**Crystals that contain palladium: shear modulus, heat capacity at 300 K, linear thermal expansion coefficient at 300 K and mean nearest-neighbour distance**

The table below lists the shear modulus, heat capacity at 300 K, linear thermal expansion coefficient at 300 K and mean nearest-neighbour distance of 9 crystals that contain palladium, all calculated with PBEsol in Quantum ESPRESSO.

```
crystal	shear modulus (GPa)	isobaric heat capacity at 300 K (J/(K·mol of atoms))	linear thermal expansion at 300 K (×10⁻⁶/K)	mean nearest-neighbour distance (Å)
MgAgPdSn (F-43m)	26.9	25	20.4	2.83
BaPd5 (P6/mmm)	49.6	25	11.2	2.76
In2Pd (antifluorite)	27.6	25	13.4	2.75
Cu6AuPd (Fm-3m)	66.1	24	12.9	2.60
ScAlPd2 (Heusler)	43.2	24	13.0	2.73
HfAlPd2 (P6_3/mmc)	60.6	24	9.0	2.62
LiMgPdSn (F-43m)	41.6	24	17.3	2.78
Cs2PdC2 (P-3m1)	13.2	22	20.0	2.21
CsRbPdC2 (P3m1)	13.5	22	19.8	2.18
```

The largest linear thermal expansion coefficient at 300 K here belongs to MgAgPdSn, at 20.4 ×10⁻⁶/K. The smallest linear thermal expansion coefficient at 300 K belongs to HfAlPd2, at 9.0 ×10⁻⁶/K. The shear modulus and the linear thermal expansion coefficient at 300 K tend to move in opposite directions here. Where the shear modulus is higher, the linear thermal expansion coefficient at 300 K is usually smaller. One exception is MgAgPdSn compared with Cs2PdC2: the shear modulus of MgAgPdSn is higher (26.9 GPa against 13.2 GPa), but its linear thermal expansion coefficient at 300 K is larger, at 20.4 ×10⁻⁶/K against 20.0 ×10⁻⁶/K.